Calculated work function and density of states near the Fermi level of films with (001) faces

Here we present work function and density of states near the Fermi level for 6 films with (001) faces, all calculated with RPBE in VASP. All structures had been relaxed with LDA before these calculations.

```
crystal,crystal structure,film,work function (eV),DOS within 0.2 eV of the Fermi level (states/eV per atom)
CoNi2CuPt2(001),–,"12 Å, Co at the surface",5.1,1.21
Al2CoRu(001),P2_1,9.3 Å,4.4,1.07
Ti2N(001),I4_1/amd,6.5 Å,3.4,0.66
MnGe(001),P2_13,9.2 Å,4.1,0.64
PdSi(001),Pnma,12.1 Å,4.5,0.42
PdSe2(001),Pa-3,6.1 Å,4.8,0.24
```

At the two ends of the work function range sit CoNi2CuPt2(001), with 5.1 eV, and Ti2N(001), with 3.4 eV. No clear trend links the work function to the density of states near the Fermi level within this table.